The values below are calculated, not measured. They give the formation energy and volume per atom of 17 crystals of space group Amm2, from PBEsol runs in VASP.

\begin{tabular}{lrr}
\hline
crystal & formation energy (eV/atom) & volume per atom (Å³) \\
\hline
Zn2Pb6Te5Se3 & -0.3300 & 29.5 \\
Zn2Pb4TeSe4S & -0.3698 & 26.2 \\
Sr4InAuN2 & -0.6011 & 24.1 \\
GaAl3As4 & -0.4012 & 22.9 \\
GaInP2 & -0.2763 & 22.6 \\
ScZr5GaTe2 & -0.7066 & 21.1 \\
Cu4Hg2GeSnS8 & -0.3279 & 20.2 \\
Hf2In3Au3 & -0.2667 & 19.4 \\
AgAu2Pd3 & -0.0465 & 15.7 \\
Ta3CS2 & -0.4252 & 15.2 \\
MgV2O6 & -2.4701 & 14.9 \\
CoPd5Si2Ge & -0.5999 & 13.7 \\
Ni8Si6GeSn & -0.4206 & 12.2 \\
Ni5IrWMo & -0.1322 & 12.1 \\
MgTiGeO5 & -2.5446 & 11.1 \\
MnFe3CoNi & 0.0912 & 10.8 \\
ZrHf2GeO8 & -3.0420 & 10.7 \\
\hline
\end{tabular}

The formation energy does not follow the volume per atom in any clear way here. The volume per atom is almost equal for MnFe3CoNi (10.8 Å³) and ZrHf2GeO8 (10.7 Å³). The formation energy is not: 0.0912 eV/atom for MnFe3CoNi, −3.0420 eV/atom for ZrHf2GeO8. The volume per atom is largest for Zn2Pb6Te5Se3 (29.5 Å³) and smallest for ZrHf2GeO8 (10.7 Å³). The volume per atom averages 25.6 Å³ over the 3 crystals that contain tellurium. Over the other crystals it averages 16.1 Å³.